Ionisation energy and electron affinity for a set of films with (001) faces

For 7 films with (001) faces, the ionisation energy and electron affinity were calculated with LDA, using Quantum ESPRESSO 7.5, and the results are collected in the following table. The calculations were performed on structures previously relaxed with PBEsol.

| crystal | crystal structure | film | ionisation energy (eV) | electron affinity (eV) |
|---|---|---|---|---|
| RuSbTe(001) | P2_1/c | 6.1 Å | 4.888 | 4.865 |
| Rb2CaH4(001) | I4/mmm | 21.9 Å | 4.208 | 1.383 |
| YN(001) | – | 15 Å, Y at the surface | 3.546 | 3.475 |
| Y2ScN3(001) | – | 15 Å, Sc at the surface | 4.591 | 4.573 |
| PtI2(001) | P2_1/c | 13.4 Å | 5.976 | 5.391 |
| RbTcO4(001) | I4_1/a | 9.8 Å | 7.818 | 4.234 |
| LaY2N3(001) | – | 15 Å, La at the surface | 2.323 | 2.244 |

A tendency can be seen in the table: where the ionisation energy is higher, the electron affinity is usually larger too. If RbTcO4(001) is compared with RuSbTe(001), the tendency is seen to be reversed. The ionisation energy of RbTcO4(001) (7.818 eV) is higher than that of RuSbTe(001) (4.888 eV), whereas its electron affinity (4.234 eV) is smaller than that of RuSbTe(001) (4.865 eV).

The highest ionisation energy in the table is found for RbTcO4(001), at 7.818 eV, and the lowest ionisation energy for LaY2N3(001), at 2.323 eV. If the crystals that contain yttrium are taken separately, 3 in number, their mean ionisation energy is found to be 3.487 eV, compared with 5.723 eV for the remainder.